What you see in the table are the distance to the site's neighbours, change in volume per atom and density of states near the Fermi level of 13 point defects in crystals that contain lithium, calculated with PBE using the unnamed code.

| crystal | crystal structure | defect | mean distance to neighbours (Å) | change in volume (%) | DOS within 0.4 eV of the Fermi level (states/eV per atom) |
|---|---|---|---|---|---|
| Li5Al4 | C2/m | Pb-doped, cell of 72 atoms | 3.0207 | 1.042 | 0.164 |
| NaLiSn4As4 | P2/m | In-doped, cell of 30 atoms | 2.6957 | 0.655 | 0.277 |
| LiCo2O4 | P2/m | 25% Fe | 1.8803 | 0.547 | 0.548 |
| Li2MgCdAg4 | R-3m | In-doped, cell of 32 atoms | 2.8734 | 0.193 | 0.310 |
| LiZnFe2As2 | P4mm | In-doped, cell of 24 atoms | 2.7706 | 2.704 | 0.631 |
| LiInO | P4/mmm | F-doped, cell of 24 atoms | 2.3119 | 1.480 | 0.148 |
| Li2Mg | Cmcm | Sn-doped, cell of 36 atoms | 3.0985 | -1.294 | 0.446 |
| Li3Al2Pd3 | Pmm2 | Fe-doped, cell of 32 atoms | 2.7020 | -0.395 | 0.448 |
| Li7Pb2 | Cmmm | Sb-doped, cell of 36 atoms | 3.1027 | -0.730 | 0.223 |
| Li2AuP | P6_3/mmc | 25% Mg | 2.5827 | 1.448 | 0.139 |
| Li2Ga4PtRh | R-3m | 14.3% Pd, +2% biaxial strain in the (0001) plane | 2.7134 | 0.172 | 0.325 |
| LiTi2Ag | P4mm | 6.25% Hf | 2.9911 | 0.969 | 0.609 |
| Li3Ag3Sn2 | Pmm2 | Sb-doped, cell of 32 atoms | 2.9751 | 0.300 | 0.266 |

The density of states near the Fermi level spans from 0.139 states/eV per atom for Li2AuP with 25% Mg up to 0.631 states/eV per atom for In-doped LiZnFe2As2. The density of states near the Fermi level and the change in volume per atom seem unrelated for these crystals, at least in any way the table makes clear.